## Computed minimum optical phonon frequency, maximum zone-centre phonon frequency without LO shift and volume per atom across crystals of space group Cmmm

The table lists the minimum optical phonon frequency, maximum zone-centre phonon frequency without LO shift and volume per atom of 14 crystals of space group Cmmm, calculated with CHGNet 0.3.0 in the chgnet package. The mean atomic mass is not a calculated result but follows from the formula.

```
crystal,min. optical phonon at Γ (cm⁻¹),mean atomic mass (u),"max. phonon at Γ, no LO shift (cm⁻¹)",volume per atom (Å³)
NbW,68,138,167,17.1
TiW,104,116,175,16.2
TaSO,-69,76,544,15.4
TaIrO4,37,73,612,11.6
TaSbO4,-55,61,761,13.9
IrRuO4,-71,60,601,10.9
NbFeSe2O2,-156,56,675,16.4
TaNbO4,44,56,473,12.2
Re2MoO9,-50,51,727,15.1
HfTi2TaO8,-42,49,598,11.6
HfSiO4,158,45,854,10.3
GeSnO4,97,43,734,11.2
HfTi2NbO8,55,41,644,11.6
HfTi2VO8,-263,38,792,11.1
```

The mean atomic mass is mostly higher where the volume per atom is larger, though not in every case. The tendency does not hold for Re2MoO9 and TaIrO4. The volume per atom of Re2MoO9 is larger, 15.1 Å³ against 11.6 Å³, but its mean atomic mass, 51 u, is lower than that of TaIrO4, 73 u. HfTi2TaO8 and IrRuO4 form a further exception: HfTi2TaO8 has the larger volume per atom (11.6 Å³ against 10.9 Å³), yet its mean atomic mass is lower than that of IrRuO4 (49 u against 60 u). The volume per atom ranges from 10.3 Å³ for HfSiO4 to 17.1 Å³ for NbW.

Negative entries in the phonon frequency table denote imaginary frequencies. Where they occur, the structure is not stable in the given form.